The table gives the surface energy and mean nearest-neighbour distance calculated for 11 films with (110) faces. The calculations were performed with SevenNet at the SevenNet-l3i5 level.

```
crystal         crystal structure    film  surface energy (J/m²)  mean nearest-neighbour distance (Å)
AuPt(110)                  P4/mmm  11.9 Å                  1.264                               2.7958
ScAuSn(110)          half-Heusler  11.5 Å                  0.792                               2.7725
ScNiSb(110)          half-Heusler  14.9 Å                  1.234                               2.6255
CoNiRu2(110)                 Pmmm   6.3 Å                  2.331                               2.5407
MnAl2Ni(110)               P4/mmm   5.9 Å                  1.626                               2.4954
TiAlNi2(110)              Heusler   6.2 Å                  1.568                               2.4926
HfC(110)                rock salt   9.9 Å                  3.110                               2.2122
MgZnO2(110)                P4/mmm   4.3 Å                  0.702                               2.1286
CoNiB(110)                   Fmmm   7.1 Å                  2.592                               2.0453
HfO2(110)                  P2_1/c   3.6 Å                  1.068                               1.9891
Al2Ga2PN3(110)               Fmm2   7.2 Å                  1.377                               1.8993
```

Of all entries, AuPt(110) shows the largest mean nearest-neighbour distance (2.7958 Å) and Al2Ga2PN3(110) the smallest (1.8993 Å). For the crystals in the table, the mean nearest-neighbour distance gives no clear indication of the surface energy.